## Calculated mean nearest-neighbour distance, Young's modulus and Debye temperature for crystals that contain germanium

The table below lists mean nearest-neighbour distance, Young's modulus and Debye temperature for 10 crystals that contain germanium, calculated with PET-OMAD-S in UPET.

| crystal | structure | mean nearest-neighbour distance (Å) | Young's modulus (GPa) | elastic Debye temperature (K) |
|---|---|---|---|---|
| GeSn2Te2Se | P-3m1 | 2.97 | 62.3 | 212.99 |
| TaGe2Sn | P3m1 | 2.54 | 18.2 | 107.93 |
| SiGe4Sn3 | P-43m | 2.51 | 64.3 | 241.20 |
| Pt6Si2Ge | Cmmm | 2.47 | 155.9 | 258.34 |
| CdGeAs2 | Aem2 | 2.46 | 62.0 | 234.80 |
| Si2GeSn | Fmm2 | 2.44 | 72.8 | 297.18 |
| Si4Ge6SnPb | Pm | 2.43 | 84.7 | 294.79 |
| GePb2C | Pmn2_1 | 2.41 | 62.6 | 191.93 |
| Si4Ge4SnC | R3m | 2.27 | 93.3 | 349.00 |
| HfSi3GeSnN8 | Pm | 1.79 | 130.5 | 432.53 |

The data indicate that a smaller mean nearest-neighbour distance is usually found alongside a higher Debye temperature. Compared with GePb2C, Pt6Si2Ge has a higher Debye temperature, 258.34 K against 191.93 K. Its mean nearest-neighbour distance, however, is larger: 2.47 Å against 2.41 Å. Of all entries, GeSn2Te2Se has the largest mean nearest-neighbour distance (2.97 Å) and HfSi3GeSnN8 the smallest (1.79 Å).